## Maximum shift of a host atom and maximum gap near the Fermi level of hydrogen interstitials

Here are 12 hydrogen interstitials. We calculated their maximum shift of a host atom and maximum gap near the Fermi level with PBEsol, using VASP.

```
crystal	crystal structure	defect	max. shift of a host atom (Å)	max. gap near the Fermi level (eV)
MgSc2S4	spinel	H interstitial, cell of 29 atoms	0.228	1.5
TiO2	P4_2/mnm	H interstitial, cell of 25 atoms	0.260	2.1
AlP	wurtzite	H interstitial, cell of 37 atoms	0.690	1.7
Hf2GeSnO8	Cmmm	H interstitial, cell of 25 atoms	0.276	2.2
K3NaS2O8	P-3m1	H interstitial, cell of 29 atoms	0.978	2.0
SiO2	P4_2/mnm	H interstitial, cell of 25 atoms	0.204	5.4
C	I4_1/amd	H interstitial, −1% biaxial strain in the (001) plane, cell of 33 atoms	0.358	1.6
TiSi5C6	P3m1	H interstitial, cell of 49 atoms	0.146	0.9
BeSiN2	I-42d	H interstitial, cell of 33 atoms	0.591	2.7
AlN	zinc blende	H interstitial, cell of 33 atoms	0.145	3.0
AlBN2	P3m1	H interstitial, cell of 37 atoms	1.379	2.3
MgGaInO4	R3m	H interstitial, cell of 29 atoms	0.460	1.8
```

Compare the maximum shift of a host atom with the maximum gap near the Fermi level. There's no clear pattern in this table. Mean maximum shift of a host atom: 0.738 Å for the 3 crystals that contain aluminium, 0.389 Å for the others. The maximum shift of a host atom of the H interstitial in TiSi5C6 is 0.146 Å. For the H interstitial in AlN it's 0.145 Å. Almost the same. But the maximum gap near the Fermi level is 0.9 eV for one and 3.0 eV for the other.